### Ionisation energy and band gap for a set of films with (11-20) faces

This entry collects calculated values of the ionisation energy and band gap for 14 films with (11-20) faces. All calculations were carried out in SIESTA 5.4.2 at the PBE level. The crystal structures had been relaxed with r2SCAN before these calculations were performed.

| crystal | crystal structure | film | ionisation energy (eV) | band gap (eV) |
|---|---|---|---|---|
| Ba2PCl(11-20) | R-3m | 9.2 Å | 2.40 | 1.51 |
| BaCd2P2(11-20) | P-3m1 | 6.7 Å | 3.48 | 0.62 |
| GaInBiAs(11-20) | R3m | 13.2 Å | 4.23 | 0.34 |
| SnPbSe2(11-20) | R-3m | 13.0 Å | 4.38 | 0.76 |
| KYS2(11-20) | R-3m | 4.1 Å | 4.99 | 3.13 |
| Si3Sn(11-20) | P3m1 | 6.0 Å, H-capped | 5.06 | 2.06 |
| Zn5Te4Se(11-20) | R3m | 6.4 Å | 5.33 | 1.85 |
| AlInP2(11-20) | R3m | 8.0 Å | 5.39 | 1.46 |
| InP(11-20) | wurtzite | 6.3 Å | 5.42 | 1.35 |
| CsGeCl3(11-20) | R3m | 3.9 Å | 5.47 | 3.49 |
| NaLuS2(11-20) | R-3m | 3.9 Å | 5.48 | 3.13 |
| KNO3(11-20) | R3m | 11.0 Å | 5.79 | 2.91 |
| Zn2SeS(11-20) | P3m1 | 5.8 Å | 5.93 | 2.94 |
| ScAlO3(11-20) | R-3 | 10.0 Å | 6.18 | 3.50 |

Of all entries, the ionisation energy is highest for ScAlO3(11-20) and lowest for Ba2PCl(11-20), the values being 6.18 eV and 2.40 eV respectively. The band gap and the ionisation energy tend to increase together: where the band gap is larger, the ionisation energy is mostly higher too. The tendency does not hold for KYS2(11-20) and InP(11-20). With a band gap of 3.13 eV, KYS2(11-20) exceeds InP(11-20) (1.35 eV) in this respect, but its ionisation energy of 4.99 eV is lower than that of InP(11-20), which is 5.42 eV.